Calculated mean nearest-neighbour distance and electron affinity for films that contain tellurium

Calculated mean nearest-neighbour distance and electron affinity of 14 films that contain tellurium (PBE, GPAW).

\begin{tabular}{lrrrr}
\hline
crystal & crystal structure & film & mean nearest-neighbour distance (Å) & electron affinity (eV) \\
\hline
Mg2Cd3Te4Se(010) & Cm & 4.6 Å & 2.686 & 3.4 \\
MgZnTe2(100) & Pmn2\_1 & 8.9 Å & 2.662 & 3.3 \\
Pb3Te2Se(11-20) & P-3m1 & 4.6 Å & 2.953 & 3.5 \\
Cd2TeSe(10-10) & – & 8 Å, Te at the surface & 2.691 & 4.1 \\
SnPbTeSe(11-20) & R3m & 4.5 Å & 2.845 & 3.6 \\
MgTe(110) & zinc blende & 20.7 Å & 2.788 & 3.4 \\
CuBiTeO(100) & P4/nmm & 8.1 Å & 2.351 & 3.7 \\
AlAgTeSe(010) & Cc & 8.8 Å & 2.536 & 3.8 \\
HfSiTe4(110) & Cmc2\_1 & 3.8 Å & 2.634 & 3.7 \\
GaTlTeSe(100) & P4/mbm & 4.2 Å & 2.723 & 4.4 \\
ZnTe(110) & zinc blende & 19.7 Å & 2.645 & 3.8 \\
Cd3Te2Se(010) & Imm2 & 20.6 Å & 2.730 & 4.5 \\
MnCdTe2(100) & Pmn2\_1 & 4.6 Å & 2.701 & 4.0 \\
GaInTeSe(100) & C2 & 8.4 Å & 2.643 & 4.0 \\
\hline
\end{tabular}

The electron affinity ranges from 3.3 eV for MgZnTe2(100) to 4.5 eV for Cd3Te2Se(010). These entries show no clear dependence of the electron affinity on the mean nearest-neighbour distance.

The mean electron affinity is 3.4 eV among the 3 crystals that contain magnesium and 3.9 eV among the others. With mean nearest-neighbour distance values of 2.686 Å and 2.691 Å, Mg2Cd3Te4Se(010) and Cd2TeSe(10-10) are close, yet their electron affinity differs clearly: 3.4 eV against 4.1 eV.